### Calculated distance to the site's neighbours and substitution energy of cadmium-doped crystals that contain phosphorus

Listed are 9 cadmium-doped crystals that contain phosphorus together with their distance to the site's neighbours and substitution energy. The values were calculated in UPET with PET-OMat-S.

```
crystal,crystal structure,defect,mean distance to neighbours (Å),substitution energy (eV)
Ga5In2P7,Imm2,"Cd-doped, cell of 28 atoms",2.545,0.699
Al2In3As4P,R3m,"Cd-doped, cell of 30 atoms",2.678,0.939
Al3Ga3PN5,P3m1,"Cd-doped, cell of 36 atoms",2.241,1.833
SnP,rock salt,"Cd-doped, cell of 32 atoms",2.818,0.157
Al5As4P,R3m,"Cd-doped, cell of 30 atoms",2.623,1.373
GaPt5P,P4/mmm,"Cd-doped, cell of 28 atoms",2.873,0.679
SnSbPS6,R3,"Cd-doped, cell of 36 atoms",2.757,-0.321
In3AsP2,P3m1,"Cd-doped, cell of 24 atoms",2.617,0.697
Ga5As3P2,R3m,"Cd-doped, cell of 30 atoms",2.582,0.809
```

Of all entries, the distance to the site's neighbours is largest for Cd-doped GaPt5P and smallest for Cd-doped Al3Ga3PN5, the values being 2.873 Å and 2.241 Å respectively. The substitution energy and the distance to the site's neighbours tend to move in opposite directions: where the substitution energy is higher, the distance to the site's neighbours is mostly smaller. One departure from this pattern concerns Cd-doped Al5As4P and Cd-doped Ga5In2P7. The substitution energy of Cd-doped Al5As4P is higher (1.373 eV against 0.699 eV), while its distance to the site's neighbours is larger (2.623 Å against 2.545 Å). Of the crystals listed, 3 contain aluminium. Their distance to the site's neighbours averages 2.514 Å, while the remaining crystals average 2.699 Å. All defects considered here are neutral. Their energies are given for exchange of atoms with the pure elements.